Listed below are 16 crystals that contain lanthanum together with their density and volume per atom. These quantities were computed with rSCAN, and the calculations were run in VASP. Unlike the other quantities, the mean atomic mass is determined by the formula alone and was not calculated.

```
crystal     structure  density (g/cm³)  volume per atom (Å³)  mean atomic mass (u)
NaLaTi2S6        Amm2              3.4                 21.67                 45.00
LaAl6          P4/nbm              3.5                 20.58                 42.97
KLaTe2           R-3m              4.6                 39.31                108.30
NaLaZr2O6       Fm-3m              5.2                 13.93                 44.03
LaAlO3           P3m1              5.3                 13.41                 42.78
LaTeF          P6_3mc              5.6                 28.07                 95.17
La2SO2          P-3m1              5.8                 19.73                 68.38
LaYO3            P3m1              6.1                 14.93                 55.16
La2ScAlO6         R-3              6.2                 12.02                 44.58
LaFe3Si2       P6/mmm              6.5                 15.38                 60.44
LaInO3           P3m1              6.9                 14.47                 60.35
La2SnPbO6         R-3              7.3                 15.94                 69.97
La2VMoN4        P-6m2              8.1                 12.38                 60.09
LaLuN2         P4/mmm              8.9                 16.03                 85.47
La2InAu2Ge       P3m1              9.4                 25.26                143.20
LaSnPb2        P4/mmm              9.5                 29.41                168.00
```

The table shows a tendency for the mean atomic mass to increase along with the volume per atom, such that crystals with a larger volume per atom mostly have a higher mean atomic mass. A counterexample is provided by LaAl6 and LaInO3. With a volume per atom of 20.58 Å³, LaAl6 exceeds the 14.47 Å³ of LaInO3 in this respect, yet its mean atomic mass is lower: 42.97 u, as opposed to 60.35 u for LaInO3.